Table: effective electron mass, longitudinal speed of sound and estimated Vickers hardness of crystals that contain aluminium

Each row of the table is one of 7 crystals that contain aluminium. The columns hold effective electron mass, longitudinal speed of sound and estimated Vickers hardness, and these were computed in VASP 6.6.1 with PBEsol.

```
crystal        structure  electron mass (mₑ)  longitudinal speed of sound (km/s)  estimated Vickers hardness (GPa)
Al2In3SbAs4           Cm                0.03                                4.43                                 4
AlInAs2              R3m                0.04                                4.71                                 5
AlGa3InAs5          Imm2                0.03                                4.81                                 6
Al3GaIn2As3P3         Cm                0.10                                5.44                                 6
Al2InP3            I-4m2                0.33                                6.37                                 6
Al2Ga2AsP3          Amm2                0.38                                6.34                                 7
AlGaIn2N4          P-42m                0.11                                6.58                                11
```

For most crystals here, the longitudinal speed of sound and the effective electron mass change in the same direction. A higher longitudinal speed of sound usually comes with a larger effective electron mass. AlGaIn2N4 and Al2Ga2AsP3 go against this tendency. AlGaIn2N4 has the higher longitudinal speed of sound of the two (6.58 km/s and 6.34 km/s), but its effective electron mass of 0.11 mₑ is smaller than that of Al2Ga2AsP3, which is 0.38 mₑ.